Point defects in crystals that contain iridium: distance to the site's neighbours and substitution energy

Each row is one of 13 point defects in crystals that contain iridium. The distance to the site's neighbours and substitution energy come from calculations with PET-OMAD-S. The program was UPET 0.3.1.

\begin{tabular}{lrrrr}
\hline
crystal & crystal structure & defect & mean distance to neighbours (Å) & substitution energy (eV) \\
\hline
Rh3IrO8 & C2/m & In-doped, cell of 24 atoms & 2.09 & -0.5 \\
Zr2Ir & I4/mcm & Si-doped, cell of 24 atoms & 2.77 & -0.2 \\
Hf4CoIr3Sb4 & P-43m & Te-doped, cell of 24 atoms & 2.95 & 0.7 \\
IrRu & R-3m & Ag-doped, cell of 32 atoms & 2.74 & 1.3 \\
Al3Rh2Ir & Cmmm & Sn-doped, cell of 24 atoms & 2.64 & 2.1 \\
Ti6AuIr & Pm-3 & Cd-doped, cell of 32 atoms & 2.86 & 1.6 \\
HfIr3 & Cu3Au type & Pt-doped, cell of 32 atoms & 2.78 & -0.5 \\
IrO2 & P4\_2/mnm & W-doped, cell of 24 atoms & 1.95 & -3.4 \\
IrSn2 & fluorite & Bi-doped, cell of 24 atoms & 2.80 & 0.7 \\
IrWO4 & Cmmm & Ta-doped, cell of 24 atoms & 2.00 & -2.7 \\
Al3Cu2Ir & Cmmm & Cd-doped, cell of 24 atoms & 2.81 & 0.8 \\
LiBeCuIr & F-43m & Zn-doped, cell of 32 atoms & 2.43 & -0.2 \\
Li2GaIr & F-43m & Si-doped, cell of 32 atoms & 2.49 & -0.7 \\
\hline
\end{tabular}

Here distance to the site's neighbours and substitution energy mostly rise together. A larger distance to the site's neighbours usually comes with a higher substitution energy. Te-doped Hf4CoIr3Sb4 is an exception. Its distance to the site's neighbours is larger than that of Sn-doped Al3Rh2Ir (2.95 Å against 2.64 Å). Yet its substitution energy is lower: 0.7 eV against 2.1 eV. For the 3 crystals that contain oxygen, the distance to the site's neighbours averages 2.01 Å. For all the others it averages 2.73 Å. All defects here are neutral. Atoms are exchanged with the pure elements when computing their energies.